Collected below are the minimum direct gap and electron affinity of 9 films that contain oxygen, obtained from vdW-DF-C09 calculations carried out with SIESTA 5.4.2. Geometries were taken from an earlier relaxation with PBEsol.

| crystal | crystal structure | film | minimum direct gap (eV) | electron affinity (eV) |
|---|---|---|---|---|
| Al2O3(0001) | R-3c | 8.7 Å | 5.0 | 1.861 |
| SrHfO3(100) | I4/mcm | 5.7 Å | 4.0 | 1.225 |
| ZrHfO4(110) | I4_1/a | 3.6 Å | 3.7 | 2.494 |
| HfO2(001) | P4_2/mnm | 4.8 Å | 2.7 | 1.860 |
| Mg2ZnO3(001) | C2/m | 17.0 Å | 2.6 | 3.331 |
| TaNbO5(010) | Cm | 9.6 Å | 2.1 | 4.056 |
| Ta2O5(010) | Pmmn | 13.0 Å | 1.9 | 4.604 |
| TiO2(001) | I4_1/amd | 12.0 Å | 1.8 | 4.698 |
| Cu2O(111) | Pn-3m | 4.9 Å | 0.9 | 4.583 |

The minimum direct gap ranges from 0.9 eV for Cu2O(111) to 5.0 eV for Al2O3(0001). Crystals with a larger minimum direct gap tend to have a smaller electron affinity.

Counter to this trend, the minimum direct gap of Al2O3(0001) (5.0 eV) is larger than that of SrHfO3(100) (4.0 eV), and yet the electron affinity of Al2O3(0001) (1.861 eV) is larger than that of SrHfO3(100) (1.225 eV). The 3 crystals that contain hafnium have a mean minimum direct gap of 3.5 eV, compared with 2.4 eV for the rest.